Mean nearest-neighbour distance, lattice parameter c and density of states near the Fermi level of crystals of space group P-62m that contain rhodium

Calculations with PBEsol in GPAW give the mean nearest-neighbour distance, lattice parameter c and density of states near the Fermi level shown here. The set holds 6 crystals of space group P-62m that contain rhodium.

| crystal | mean nearest-neighbour distance (Å) | c (Å) | DOS within 0.2 eV of the Fermi level (states/eV per atom) |
|---|---|---|---|
| FeRhGe | 2.46 | 3.46 | 0.710 |
| MnRhAs | 2.47 | 3.60 | 0.477 |
| CuRhAs | 2.49 | 3.51 | 0.474 |
| MnRhGe | 2.51 | 3.55 | 0.540 |
| HfRhGe | 2.60 | 3.90 | 0.664 |
| Zr3Al3PdRh2 | 2.65 | 3.43 | 0.514 |

Compare lattice parameter c with density of states near the Fermi level. No clear pattern emerges in this table. Of all the crystals here, HfRhGe has the largest lattice parameter c. Its value is 3.90 Å. The smallest lattice parameter c is that of Zr3Al3PdRh2, 3.43 Å.